The formation energy, density and mean nearest-neighbour distance shown below were not measured but calculated, with revPBE in GPAW 26.7.0, for 17 crystals of three elements.

```
crystal,formation energy (eV/atom),density (g/cm³),mean nearest-neighbour distance (Å)
Cd2TeSe (P-4m2),-0.5532,5.32,2.767
LiTaO3 (R-3),-2.5215,6.55,1.988
Ga3As2P (P6_3mc),-0.3577,4.59,2.464
GaInO3 (R3c),-1.4978,6.58,2.031
CoNi2Si6 (I4/mmm),-0.3838,4.76,2.339
FeAuSe2 (R3m),0.0166,6.82,2.454
LiTaO3 (R3c),-2.5438,7.02,1.973
Al2SbAs (P3m1),-0.3008,3.82,2.559
HfTiB2 (Pmc2_1),-0.7519,8.53,2.139
ZnGeP2 (I-42d),-0.2300,3.96,2.382
ScAlO3 (R3c),-3.0276,3.88,1.942
Ge6SnPb5 (P-4m2),0.1895,6.57,2.786
ZnCd3O4 (P-43m),-0.9884,6.06,2.109
Ga8As7P (Cm),-0.3666,4.79,2.489
SrCaCd2 (Heusler),-0.3224,4.51,3.481
YAlN2 (R-3m),-1.0743,5.09,2.231
TaGaC2 (P3m1),0.3272,8.02,2.049
```

As a rule of thumb for this table, a larger mean nearest-neighbour distance mostly comes with a higher formation energy, even if not every pair of crystals follows it. An exception can be found in Cd2TeSe and TaGaC2. With 2.767 Å, Cd2TeSe has a larger mean nearest-neighbour distance than TaGaC2 with 2.049 Å, yet its formation energy (-0.5532 eV/atom) is lower than the formation energy of TaGaC2 (0.3272 eV/atom). GaInO3 and TaGaC2 are close in mean nearest-neighbour distance, at 2.031 Å and 2.049 Å, but they differ clearly in formation energy, which is -1.4978 eV/atom for GaInO3 and 0.3272 eV/atom for TaGaC2.